**Band gaps across a set of crystals that contain oxygen**

The table summarizes WC results from Quantum ESPRESSO for the band gaps of 15 crystals that contain oxygen. The structures used here come from a prior relaxation with PBE. Unlike the other columns, the mean atomic mass comes from the formula alone rather than from the calculations.

```
crystal	mean atomic mass (u)	band gap (eV)
ZrO (P-62m)	53.6	0.00
ZrHfGe2O8 (I-4)	45.2	3.78
VAsO4 (Cmcm)	31.6	0.00
Ba2LuNbO6 (Fm-3m)	63.9	2.94
SiO2 (P6_322)	20.0	5.56
Si2GeSn3O12 (P1)	37.6	2.42
ScIn3O6 (R3)	48.5	1.88
MgCuO2 (P-6m2)	30.0	0.00
HfAl2PbO6 (Imm2)	53.6	3.07
CaGa4O7 (C2/c)	35.9	2.45
Si3GeO8 (Cmmm)	23.7	3.48
SrCaZr2Nb4O16 (C2)	39.1	3.14
Zr2HfTiO8 (Cmmm)	44.7	2.50
NaLaTi2O6 (P4/mmm)	35.4	1.91
La2AlBiO6 (P4/mmm)	61.0	0.00
```

The mean atomic mass does not follow the band gap in any clear way across this set.

With WC, calculated band gaps tend to be smaller than those found by measurement.